Each row is one of 7 crystals of three elements, and the columns give its elastic constant C13 and volume per atom as calculated with PBEsol using VASP 6.6.1.

| crystal | structure | C13 (GPa) | volume per atom (Å³) |
|---|---|---|---|
| ZnGeN2 | R-3m | 94 | 9.51 |
| YAlO3 | R-3 | 105 | 11.19 |
| Sc5InN6 | P-3m1 | 101 | 11.42 |
| K3CdH5 | I4/mcm | 12 | 18.17 |
| CuAuSn2 | P-3m1 | 64 | 20.38 |
| Cd2AsI | R3m | 10 | 32.65 |
| LiSe3I | P6_3 | −1 | 38.90 |

The largest volume per atom in the table belongs to LiSe3I (38.90 Å³), the smallest to ZnGeN2 (9.51 Å³). As a rule, the higher the elastic constant C13, the smaller the volume per atom, though not without exceptions. An exception is YAlO3: its elastic constant C13 is higher than that of ZnGeN2 (105 GPa against 94 GPa), yet its volume per atom is larger (11.19 Å³ against 9.51 Å³).